# Maximum shift of a host atom and outward shift of the neighbours calculated for point defects in crystals that contain germanium

For 13 point defects in crystals that contain germanium, the maximum shift of a host atom and outward shift of the neighbours were obtained from PET-OMat-S calculations in UPET 0.3.1 and are collected in the following table.

```
crystal    crystal structure                                                      defect  max. shift of a host atom (Å)  mean outward shift of neighbours (Å)
CrGeTe3                    –                  Te-on-Cr antisite, sheet, cell of 30 atoms                            0.3                                  0.25
SnGeSiC                P-4m2                         Sn-on-Si antisite, cell of 32 atoms                            0.3                                  0.21
Si3Ge5                    Cm           Ge-on-Si antisite (site 1 of 6), cell of 32 atoms                            0.0                                  0.04
HfTa2Ge6                C222  Ge vacancy (next to 5 Ge, 3 Hf and 2 Ta), cell of 35 atoms                            0.2                                 −0.03
Si3Ge2                   R3m           Si-on-Ge antisite (site 1 of 4), cell of 40 atoms                            0.0                                 −0.04
Si2GeSn                  R3m                         Si-on-Ge antisite, cell of 28 atoms                            0.1                                 −0.05
Ge2SiN4                  R3m           Si-on-Ge antisite (4-fold site), cell of 28 atoms                            0.1                                 −0.07
GeBi2Te4                   –    Ge-on-Bi antisite (site 1 of 2), sheet, cell of 28 atoms                            0.3                                 −0.11
Ge4SnTe4S                 Cm                  Te vacancy (site 1 of 4), cell of 29 atoms                            1.0                                 −0.13
ZnGeAsP                  R3m                                 P vacancy, cell of 27 atoms                            0.3                                 −0.15
Si4Ge3C                   Pm                  Si vacancy (site 1 of 8), cell of 31 atoms                            0.5                                 −0.23
Ge2Sn                  P-3m1                                Sn vacancy, cell of 23 atoms                            0.5                                 −0.39
Si13Ge                   R3m                 Si vacancy (site 6 of 13), cell of 41 atoms                            1.6                                 −0.54
```

Of all entries, the Te-on-Cr antisite in CrGeTe3 shows the largest outward shift of the neighbours (0.25 Å) and the Si vacancy in Si13Ge the smallest (−0.54 Å). In most cases, the maximum shift of a host atom is smaller where the outward shift of the neighbours is larger. Contrary to this tendency, the Te-on-Cr antisite in CrGeTe3 has a larger outward shift of the neighbours than the Si-on-Ge antisite in Si3Ge2 (0.25 Å against −0.04 Å), while its maximum shift of a host atom is larger (0.3 Å against 0.0 Å).